### Table of density of states near the Fermi level and Fermi velocity: crystals that contain nitrogen

For 10 crystals that contain nitrogen, the density of states near the Fermi level and Fermi velocity below were computed with PBEsol using FLEUR. The geometries come from an earlier relaxation with PBE. Unlike the other columns, the mean atomic mass is fixed by the formula.

```
crystal  structure  mean atomic mass (u)  DOS within 0.2 eV of the Fermi level (states/eV per atom)  mean Fermi velocity (×10⁵ m/s)
CrN      rock salt                    33                                                        1.3                            2.16
VWN2        P4/mmm                    66                                                        0.8                            4.21
Ta2N     CdI2 type                   125                                                        0.4                            6.51
ZrN      rock salt                    53                                                        0.3                           10.12
VN        wurtzite                    32                                                        0.5                            2.25
TiMoN          R3m                    53                                                        0.6                            3.66
CdSnN2         R3m                    65                                                        0.2                            1.95
TaNbN2        P3m1                    75                                                        0.3                            3.27
BP2N          Pmm2                    22                                                        0.2                            6.33
CrWN2        P-3m1                    66                                                        0.7                            4.44
```

These data show no clear trend of Fermi velocity with density of states near the Fermi level.